# Density and mean nearest-neighbour distance for a set of crystals that contain oxygen

For 9 crystals that contain oxygen, density and mean nearest-neighbour distance were computed with VASP at the PBEsol level and are collected below. Mean atomic masses follow directly from the chemical formulae and were not computed.

```
crystal,structure,density (g/cm³),mean atomic mass (u),mean nearest-neighbour distance (Å)
Li7InO4,Pmmm,2.83,18.95,1.90
Na2Al3AgO6,C2/m,4.63,27.57,2.05
Na4IrO4,I4/m,4.90,38.69,2.08
ScAlGaInO6,R3,5.52,35.25,1.97
SrZr3O6,R32,5.83,45.73,2.10
Zn2CdO3,P31m,6.10,48.53,2.00
AgO,P4_2/mmc,7.21,61.93,2.12
NaLuPd6O8,Pm-3,8.63,60.28,2.08
Zr3Hf3O2,P312,10.25,105.14,2.23
```

The largest mean nearest-neighbour distance in the table belongs to Zr3Hf3O2 (2.23 Å), the smallest to Li7InO4 (1.90 Å). The data show a tendency for mean nearest-neighbour distance to be larger where mean atomic mass is higher. For Zn2CdO3 and Na4IrO4, the trend is reversed: 48.53 u against 38.69 u in mean atomic mass, but 2.00 Å against 2.08 Å in mean nearest-neighbour distance, so the mean nearest-neighbour distance of Zn2CdO3 is smaller.